# Crystals that contain calcium: formation energy and band gap on the k-point mesh

With PBE+U in VASP, the formation energy and band gap on the k-point mesh were calculated for 10 crystals that contain calcium. The table collects the results. A gap below 0.1 eV counts as zero.

```
crystal,structure,formation energy (eV/atom),gap on the k-point mesh (eV)
Ca2Eu2Ni3B5,C2/m,0.137,0.0
Ca3GdRh20Sb6,R3m,-0.190,0.0
CaEu2Al3Ge3,P6_3/mmc,-0.490,0.0
BaCaFe4O7,Cc,-2.125,2.0
CaV2Bi2O9,Aea2,-2.314,2.0
SrCa2Co2O6,I4/mmm,-2.350,1.3
Ca2VFeO5,Cc,-2.696,1.7
CaMn3Si4O12,Im-3,-2.722,3.4
Ca5V2BiO10,P1,-2.856,1.0
CaTa2V2O11,R-3m,-2.987,2.7
```

Across the table, a lower formation energy is mostly found in crystals whose band gap on the k-point mesh is larger. For BaCaFe4O7 and Ca5V2BiO10 the tendency is reversed: band gap on the k-point mesh 2.0 eV against 1.0 eV, formation energy -2.125 eV/atom against -2.856 eV/atom, so BaCaFe4O7 has the larger band gap on the k-point mesh but the higher formation energy. The 7 crystals that contain oxygen have a mean band gap on the k-point mesh of 2.0 eV. For the others, the mean is 0.0 eV.

As with any set of calculations of this kind, it remains open whether every crystal can be made. Some are known only on paper.